For 10 crystals that contain phosphorus we have calculated the volume per atom, maximum atomic spin moment and formation energy with PBE+U, and the runs were done in VASP 6.6.1. The results are tabulated below. Unlike the other columns, the mean atomic mass is not a computed quantity but follows from the formula.

```
crystal        structure  volume per atom (Å³)  max. spin moment of an atom (μB)  mean atomic mass (u)  formation energy (eV/atom)
Sr11Eu3Sn3P12         R3                  28.0                               6.7                  74.1                       −0.98
Eu3Al2P4            C2/c                  24.5                               6.7                  70.4                       −1.02
EuGa2P2             P2/m                  22.5                               6.7                  70.7                       −0.68
GdPd3P            P4/nmm                  17.9                               6.9                 101.5                       −0.88
Mn3PF12            Im-3m                  15.7                               4.5                  26.5                       −2.90
Gd2V2Cr2P5          Ibam                  15.4                               6.9                  61.4                       −0.68
Ca2FeP2O8           C2/m                  13.6                               3.8                  25.1                       −2.97
V2FeP2O10         P2_1/c                  11.9                               3.7                  25.3                       −2.52
CoPO4               Pnma                  11.7                               3.1                  25.7                       −2.08
MnCrP2O8          P2_1/m                  11.6                               3.9                  24.7                       −2.50
```

- The volume per atom is largest for Sr11Eu3Sn3P12 (28.0 Å³) and smallest for MnCrP2O8 (11.6 Å³).
- Volume per atom and mean atomic mass broadly go together here: a larger volume per atom usually comes with a higher mean atomic mass.
- It does not hold for Eu3Al2P4 against GdPd3P: volume per atom 24.5 Å³ against 17.9 Å³, but mean atomic mass 70.4 u against 101.5 u, so the mean atomic mass of Eu3Al2P4 is lower.
- Ca2FeP2O8 and CoPO4 also break the pattern. Although Ca2FeP2O8 has a larger volume per atom than CoPO4 (13.6 Å³ and 11.7 Å³ respectively), its mean atomic mass is lower: 25.1 u, compared with 25.7 u.